**Values of formation energies obtained for crystals that contain silicon**

The following table contains the formation energies of 14 crystals that contain silicon. These values were obtained by calculation with MACE-MPA-0, run in MACE 0.3.16. No calculation was needed for the mean atomic mass, which was derived from the formula of each crystal.

| crystal | structure | mean atomic mass (u) | formation energy (eV/atom) |
|---|---|---|---|
| SiSn | Imm2 | 73.4 | 0.210 |
| Si8GeC | Imm2 | 30.9 | 0.165 |
| Mg2SiSnO6 | R3 | 29.1 | -2.460 |
| ZrCo5NiSi6 | Cmm2 | 47.2 | -0.580 |
| Lu2TaNbSi4O16 | P-4m2 | 41.3 | -3.105 |
| Re3Si | Pm-3n | 146.7 | 0.257 |
| HfSi2N4 | P2_1/m | 41.5 | -1.183 |
| Si3GeO8 | P2 | 23.7 | -2.468 |
| Si9Sn5 | R3m | 60.5 | 0.148 |
| Co3PtSi3Ge | R3 | 66.1 | -0.433 |
| Nb3VSiC3 | P3m1 | 49.2 | -0.532 |
| Co2NiRuSi8 | P2/m | 41.9 | -0.410 |
| Si3Ge4Sn | Amm2 | 61.7 | 0.316 |
| TiSiO4 | P2 | 23.3 | -3.058 |

A higher formation energy was usually found in the crystals whose mean atomic mass was higher. Compared with Si8GeC, ZrCo5NiSi6 had a higher mean atomic mass, 47.2 u against 30.9 u, and yet a lower formation energy, -0.580 eV/atom against 0.165 eV/atom, contrary to the tendency. A further exception was SiSn: its mean atomic mass of 73.4 u was higher than that of Si3Ge4Sn (61.7 u), yet its formation energy (0.210 eV/atom) was lower than the 0.316 eV/atom found for Si3Ge4Sn. Averaged over the 4 crystals that contain oxygen, the formation energy was -2.773 eV/atom, and over the remaining ones -0.204 eV/atom. For Lu2TaNbSi4O16 and Co2NiRuSi8, the mean atomic mass was close (41.3 u and 41.9 u), whereas the formation energy was not: -3.105 eV/atom for Lu2TaNbSi4O16 and -0.410 eV/atom for Co2NiRuSi8. The highest formation energy in the table was that of Si3Ge4Sn (0.316 eV/atom), and the lowest was that of Lu2TaNbSi4O16 (-3.105 eV/atom). Calculations of this type could not tell whether each of the crystals was possible to make, and a number of them existed only on paper.